I calculated the minimum direct gaps of 9 crystals of space group R-3c with GLLB-SC, using GPAW, and the values are collected below. The geometries used here had been relaxed with PBE in advance. I list the mean atomic mass for reference. It comes from the formula, not from the calculations.

| crystal | mean atomic mass (u) | minimum direct gap (eV) |
|---|---|---|
| AlF3 | 21.0 | 13.07 |
| ScF3 | 25.5 | 10.95 |
| MgCO3 | 16.9 | 8.91 |
| YAlO3 | 32.8 | 8.55 |
| GaF3 | 31.7 | 8.41 |
| InF3 | 43.0 | 7.65 |
| Al2S3 | 30.0 | 4.54 |
| TeO3 | 43.9 | 2.57 |
| WO3 | 58.0 | 2.11 |

At the top of the range in minimum direct gap is AlF3 with 13.07 eV, at the bottom WO3 with 2.11 eV. Broadly, the mean atomic mass falls as the minimum direct gap rises across the table, though not in every case. An exception to this tendency: YAlO3 has a minimum direct gap of 8.55 eV, above the 4.54 eV of Al2S3, but its mean atomic mass (32.8 u) is higher than that of Al2S3 (30.0 u). For the 4 crystals that contain fluorine, the minimum direct gap averages 10.02 eV, while the others average 5.34 eV.